## Crystals that contain aluminium: formation energy, Young's modulus and elastic constant C33

The table below lists the formation energy, Young's modulus and elastic constant C33 of 7 crystals that contain aluminium, as calculated with PBEsol in GPAW 26.7.0. No statement on whether all of these crystals can be made follows from calculations of this kind, and some of them exist only on paper.

| crystal | formation energy (eV/atom) | Young's modulus (GPa) | C33 (GPa) |
|---|---|---|---|
| TiAlMo2C2 (P6_3/mmc) | -0.530 | 349.5 | 388 |
| ScAl3C3 (P6_3/mmc) | -0.372 | 333.6 | 314 |
| AlSnBrN2 (I-4m2) | -0.222 | 159.6 | 253 |
| Al2InAsP2 (P3m1) | -0.405 | 98.8 | 144 |
| Al3SbAs2 (I-4m2) | -0.302 | 89.0 | 95 |
| SrAlSnH (P3m1) | -0.486 | 80.6 | 51 |
| AlGa2Sb3 (P3m1) | -0.131 | 77.0 | 106 |

The highest Young's modulus in the table is found for TiAlMo2C2 (349.5 GPa), the lowest for AlGa2Sb3 (77.0 GPa). A higher Young's modulus tends to go with a higher elastic constant C33 in this table. This does not hold for Al3SbAs2 and AlGa2Sb3. The Young's modulus of Al3SbAs2 is higher (89.0 GPa against 77.0 GPa), but its elastic constant C33 is lower (95 GPa against 106 GPa).